# Table of band gaps, crystals of space group C2

The table lists the band gaps of 12 crystals of space group C2, calculated with HSEsol in the unnamed code. Geometries come from an earlier relaxation with PBEsol. The mean atomic mass requires no calculation beyond the formula.

```
crystal,mean atomic mass (u),band gap (eV)
AlGa2In3Sb6,103,0.6
AlGa2In3As6,80,0.9
Nb4As3P,78,0.0
Ge3Sn3N8,49,1.8
Sn2CO6,38,3.0
Si2Ge3SnN8,36,3.3
LuScSi2O7,35,6.6
Si3Ge3N8,30,4.4
Ge2CO6,28,5.6
YAlSi2O7,26,6.6
LiAsP3HO10,21,5.9
Si2CO6,18,8.1
```

- In most cases, the mean atomic mass is lower where the band gap is larger.
- One case against the trend: for LuScSi2O7 the band gap is 6.6 eV and the mean atomic mass is 35 u, for Ge2CO6 the band gap is 5.6 eV and the mean atomic mass is 28 u. The larger band gap here comes with the higher mean atomic mass.
- The 6 crystals that contain oxygen have a mean band gap of 6.0 eV, the others one of 1.8 eV.